## Shear modulus, transverse speed of sound and formation energy of crystals that contain gallium

Table entries give the shear modulus, transverse speed of sound and formation energy for 7 crystals that contain gallium. These values come from MACE-MPA-0+D3(BJ) calculations carried out in MACE. The mean atomic mass is not a calculated result. It follows directly from the chemical formula.

| crystal | mean atomic mass (u) | shear modulus (GPa) | transverse speed of sound (km/s) | formation energy (eV/atom) |
|---|---|---|---|---|
| Ga2SbP (Pmc2_1) | 73.0 | 36.7 | 2.71 | −0.24 |
| LaGaO3 (cubic perovskite) | 51.3 | 101.2 | 3.74 | −2.89 |
| Zn2Al2GaInO8 (C2/m) | 35.5 | 78.7 | 3.78 | −2.30 |
| AlGa4InN6 (Cm) | 42.1 | 95.4 | 4.02 | −0.68 |
| AlGaCu2O4 (C2/m) | 36.0 | 63.3 | 3.35 | −1.84 |
| Li4Ga3InSe8 (R3m) | 61.5 | 13.9 | 1.79 | −0.83 |
| GaIn5N6 (P3m1) | 60.7 | 54.2 | 2.85 | −0.11 |

The table shows a tendency for the transverse speed of sound to grow as the shear modulus grows. The tendency does not hold for LaGaO3 and Zn2Al2GaInO8: LaGaO3 has the higher shear modulus, 101.2 GPa against 78.7 GPa, but a lower transverse speed of sound, 3.74 km/s against 3.78 km/s. Among the 3 entries that contain aluminium, the mean transverse speed of sound is 3.72 km/s. Among the other entries, it is 2.77 km/s. The transverse speed of sound ranges from 1.79 km/s for Li4Ga3InSe8 to 4.02 km/s for AlGa4InN6. These calculations say nothing about whether every crystal listed can be made. Some of the crystals exist only on paper.